**Crystals of space group Pmmm that contain aluminium: Poisson's ratio, lattice parameter a and formation energy**

Here we look at 11 crystals of space group Pmmm that contain aluminium. For each of them the table gives the Poisson's ratio, lattice parameter a and formation energy, calculated with PET-OMAD-S in UPET 0.3.1.

```
crystal     Poisson's ratio  a (Å)  formation energy (eV/atom)
Sc4AlInN6            0.2307   3.13                       -1.51
Al5Ru                0.3023   2.97                       -0.23
Ta2AlCu              0.3452   2.80                       -0.07
Al2AsP               0.3035   3.60                       -0.30
TiTaAl2              0.2733   2.80                       -0.33
Al5Cu                0.3448   2.79                       -0.02
TiNbAl12W2           0.2332   3.76                       -0.28
Nb3Al5               0.2427   3.77                       -0.33
Ta3Al5               0.2501   3.79                       -0.24
AlGaCu               0.3202   2.88                       -0.01
YSc2AlN4             0.2193   3.13                       -1.73
```

The formation energy ranges from -1.73 eV/atom for YSc2AlN4 to -0.01 eV/atom for AlGaCu. If we compare the formation energy with the Poisson's ratio, we see a general tendency for a higher formation energy to come with a higher Poisson's ratio. The tendency is not without exceptions. Compare TiNbAl12W2 with TiTaAl2: the formation energy of TiNbAl12W2, -0.28 eV/atom, is higher than the -0.33 eV/atom of TiTaAl2, and yet the Poisson's ratio of TiNbAl12W2, 0.2332, is lower than that of TiTaAl2, 0.2733. Likewise, Ta3Al5 has a higher formation energy than Al2AsP (-0.24 eV/atom and -0.30 eV/atom), and still its Poisson's ratio is lower, at 0.2501 for Ta3Al5 and 0.3035 for Al2AsP. Among the crystals, 3 contain copper. Their mean formation energy is -0.03 eV/atom, against -0.62 eV/atom for the other crystals.